For 12 iron-doped crystals the maximum atomic spin moment and density of states near the Fermi level were computed with r2SCAN, using the unnamed plane-wave code, and the results are listed below.

| crystal | crystal structure | defect | max. spin moment of an atom (μB) | DOS within 0.4 eV of the Fermi level (states/eV per atom) |
|---|---|---|---|---|
| MnPt7 | Fm-3m | Fe-doped, cell of 32 atoms | 4.29 | 1.019 |
| Rh | fcc | Fe-doped, cell of 27 atoms | 3.36 | 1.305 |
| Co5Ni4 | I4/mmm | Fe-doped, cell of 27 atoms | 3.00 | 0.941 |
| Cd3Pd | Cu3Au type | Fe-doped, cell of 32 atoms | 2.92 | 0.341 |
| MnAlCo2 | Heusler | Fe-doped, cell of 32 atoms | 2.96 | 0.680 |
| CuSn | NiAs type | Fe-doped, cell of 32 atoms | 2.55 | 0.329 |
| HfCo2Sn | Heusler | Fe-doped, cell of 32 atoms | 1.28 | 0.303 |
| Al3NiCuPt | R3m | Fe-doped, cell of 24 atoms | 3.18 | 0.460 |
| AuSn | NiAs type | Fe-doped, cell of 32 atoms | 2.84 | 0.336 |
| LuCu5 | F-43m | Fe-doped, cell of 24 atoms | 3.25 | 0.618 |
| Ni3Pt | Cu3Au type | Fe-doped, cell of 32 atoms | 3.28 | 1.067 |
| MnGa4 | Im-3m | Fe-doped, cell of 30 atoms | 2.79 | 0.295 |

The largest maximum atomic spin moment in the table belongs to Fe-doped MnPt7 (4.29 μB), and the smallest to Fe-doped HfCo2Sn (1.28 μB). Crystals with a larger maximum atomic spin moment tend to have a higher density of states near the Fermi level as well, though this is a tendency rather than a strict rule. Fe-doped Al3NiCuPt goes against this. Its maximum atomic spin moment is larger than that of Fe-doped MnAlCo2 (3.18 μB against 2.96 μB), yet its density of states near the Fermi level is lower (0.460 states/eV per atom against 0.680 states/eV per atom).